The following table reports calculated density, volume per atom and formation energy for 9 crystals that contain germanium, obtained with r2SCAN in VASP 6.6.1. The mean atomic mass listed in the table is not a calculated quantity but follows directly from the chemical formula.

```
crystal                    density (g/cm³)  mean atomic mass (u)  volume per atom (Å³)  formation energy (eV/atom)
Si4GeSn7C4 (Cm)                      5.967                  66.5                18.505                       0.254
GeSn (C2/m)                          6.847                  95.7                23.203                       0.250
NbGe2B (P3m1)                        6.020                  62.2                17.170                       0.219
Si3GeSn4 (Pmm2)                      4.777                  79.0                27.452                       0.134
Zr3NbGe2C2 (Cmm2)                    5.490                  67.0                20.259                      -0.180
Co3NiSi3Ge (Pm)                      6.835                  49.0                11.916                      -0.358
SrGeS3 (cubic perovskite)            3.889                  51.3                21.898                      -0.894
Ge3N2O3 (Cmc2_1)                     5.655                  36.7                10.787                      -0.918
HfGeO3 (R3m)                         7.138                  59.8                13.916                      -2.737
```

Values of the volume per atom span the interval between 10.787 Å³, found for Ge3N2O3, and 27.452 Å³, found for Si3GeSn4. In general, the mean atomic mass increases with the volume per atom, so that a larger volume per atom mostly goes along with a higher mean atomic mass. This trend is not without exceptions. SrGeS3 has a larger volume per atom than Si4GeSn7C4 (21.898 Å³ against 18.505 Å³), yet its mean atomic mass is lower (51.3 u against 66.5 u). The mean volume per atom is 23.053 Å³ among the 3 crystals that contain tin and 15.991 Å³ among the remaining ones.

The calculations leave open whether all of the crystals considered can be made, as some of them exist only on paper.